# Calculated change in volume per atom and distance to the site's neighbours of point defects in crystals that contain molybdenum

This entry records calculated change in volume per atom and distance to the site's neighbours for 10 point defects in crystals that contain molybdenum. All values were obtained with PBE+D3(BJ) as implemented in GPAW.

| crystal | crystal structure | defect | change in volume (%) | mean distance to neighbours (Å) |
|---|---|---|---|---|
| MoS2 | P6_3/mmc | 25% P | -2.4 | 2.438 |
| W3MoSe3S5 | P3m1 | Cl-doped, cell of 36 atoms | -0.7 | 2.504 |
| WMo3Te8 | Pm | 6.25% Sb | -0.6 | 2.792 |
| WMoTe4 | Pm | Bi-doped, cell of 24 atoms | -0.4 | 2.849 |
| Mo4Se5S3 | P3m1 | As-doped, cell of 36 atoms | -0.3 | 2.549 |
| VWMo2S8 | Pmm2 | 12.5% As | -0.2 | 2.598 |
| TaMo3Se3S5 | Pm | 20% Cl | 0.4 | 2.487 |
| TaMo3Se2S6 | Pm | 16.7% As | 0.4 | 2.590 |
| WMoS4 | P-3m1 | 12.5% Cl | 0.9 | 2.575 |
| TaMoS4 | P-6m2 | 25% As, −1.2% biaxial strain in the (0001) plane | 4.9 | 2.786 |

The table does not suggest any clear connection between the change in volume per atom and the distance to the site's neighbours. Of the crystals in the table, 3 contain tantalum. Their mean change in volume per atom is 1.9 %, while that of the other crystals is -0.5 %. Of the crystals in the table, TaMoS4 with 25% As has the largest change in volume per atom (4.9 %) and MoS2 with 25% P the smallest (-2.4 %).